## Films with (010) faces: electron affinity, minimum direct gap and ionisation energy

Below you'll find the electron affinity, minimum direct gap and ionisation energy of 7 films with (010) faces. Everything was calculated in GPAW at the PBE+D3 level. The atomic positions and cells were relaxed with PBE first.

| crystal | crystal structure | film | electron affinity (eV) | minimum direct gap (eV) | ionisation energy (eV) |
|---|---|---|---|---|---|
| BaSeS(010) | Cc | 7.4 Å | 2.71 | 1.095 | 3.8 |
| Al6As5P(010) | Cm | 12.1 Å | 4.31 | 1.562 | 5.4 |
| AlGa2As2N(010) | Imm2 | 7.7 Å | 4.25 | 0.184 | 4.4 |
| ZnBe3O4(010) | Amm2 | 17.0 Å | 4.01 | 2.649 | 6.5 |
| Ga2Te3(010) | Cc | 6.4 Å | 4.14 | 0.848 | 4.7 |
| Ge2N2O(010) | Cmc2_1 | 11.7 Å | 4.89 | 1.732 | 6.6 |
| CuAgGeSe3(010) | Cm | 6.2 Å | 4.36 | 0.606 | 4.9 |

In most cases, a crystal with a larger minimum direct gap also has a higher ionisation energy. BaSeS(010) and CuAgGeSe3(010) don't follow the trend. The minimum direct gap of BaSeS(010) is 1.095 eV, that of CuAgGeSe3(010) 0.606 eV, yet BaSeS(010) has the lower ionisation energy: 3.8 eV against 4.9 eV. The highest ionisation energy in the table belongs to Ge2N2O(010), at 6.6 eV, and the lowest to BaSeS(010), at 3.8 eV.